For 9 point defects in crystals that contain vanadium, the change in volume per atom, density of states near the Fermi level and distance to the site's neighbours were calculated with PBE. The calculations were run in VASP, and the results are collected in the table below.

| crystal | crystal structure | defect | change in volume (%) | DOS within 0.4 eV of the Fermi level (states/eV per atom) | mean distance to neighbours (Å) |
|---|---|---|---|---|---|
| VW | Cmmm | 12.5% Ti | 1.097 | 0.96 | 2.718 |
| VNiPt | Imm2 | 20% Li | 0.499 | 0.82 | 2.678 |
| NbVW2 | P2/m | 25% Re | -1.172 | 0.64 | 2.731 |
| NbVCN | R3m | Cl-doped, cell of 28 atoms | 3.968 | 0.58 | 2.510 |
| VMoC | Cm | 25% Nb, +1% biaxial strain in the (11-20) plane | 1.677 | 0.50 | 2.133 |
| TiVSi4 | P2_1/m | Mo-doped, cell of 24 atoms | 0.976 | 0.50 | 2.666 |
| TaVC | P3m1 | O-doped, cell of 27 atoms | -0.285 | 0.50 | 2.157 |
| TaVC2 | R-3m | Ti-doped, cell of 28 atoms | -0.821 | 0.43 | 2.177 |
| Ta4VC5 | R-3m | 6.67% P | 3.360 | 0.41 | 2.451 |

Where the density of states near the Fermi level is higher, the distance to the site's neighbours is mostly larger too. The tendency does not hold for VMoC with 25% Nb and Ta4VC5 with 6.67% P: VMoC with 25% Nb has the higher density of states near the Fermi level, 0.50 states/eV per atom against 0.41 states/eV per atom, but a smaller distance to the site's neighbours, 2.133 Å against 2.451 Å.